Below are calculated substitution energy and change in volume per atom for 11 germanium-doped crystals. Method: r2SCAN, program: VASP.

| crystal | crystal structure | defect | substitution energy (eV) | change in volume (%) |
|---|---|---|---|---|
| AlGaIn2As4 | R3m | Ge-doped, cell of 32 atoms | 1.73 | 1.0 |
| NbMoAs2 | P-3m1 | Ge-doped, cell of 32 atoms | 0.51 | -0.1 |
| WMoSi4 | P2 | Ge-doped, cell of 36 atoms | 0.77 | 0.5 |
| AlCuTe2 | I-42d | Ge-doped, cell of 32 atoms | 1.80 | 0.9 |
| CoNi3Si2 | Pmc2_1 | Ge-doped, cell of 24 atoms | 0.92 | 1.1 |
| LaIrSi3 | I4mm | Ge-doped, cell of 25 atoms | 0.14 | 0.7 |
| LiGaTe2 | I-42d | Ge-doped, cell of 40 atoms | 1.60 | 0.8 |
| Al5Cu | P-3m1 | Ge-doped, cell of 24 atoms | 0.62 | 0.3 |
| NbAsO5 | P4/nmm | Ge-doped, cell of 28 atoms | 0.84 | 0.1 |
| SrSi2 | P4_132 | Ge-doped, cell of 24 atoms | -0.12 | 0.6 |
| Ti8C5 | R-3m | Ge-doped, cell of 26 atoms | 4.24 | 4.4 |

Ge-doped Ti8C5 has the largest change in volume per atom in the table at 4.4 %, and Ge-doped NbMoAs2 the smallest at -0.1 %. Crystals with a higher substitution energy mostly have a larger change in volume per atom as well, though not in every case. Ge-doped NbAsO5 and Ge-doped LaIrSi3 go against this. Ge-doped NbAsO5 has the higher substitution energy of the two (0.84 eV against 0.14 eV), yet its change in volume per atom is smaller: 0.1 % against 0.7 %. Ge-doped NbMoAs2 and Ge-doped SrSi2 are another exception: Ge-doped NbMoAs2 has the higher substitution energy (0.51 eV against -0.12 eV), yet its change in volume per atom is smaller (-0.1 % against 0.6 %). For the defect energies, atoms are exchanged with the pure elements, and the defects carry no charge.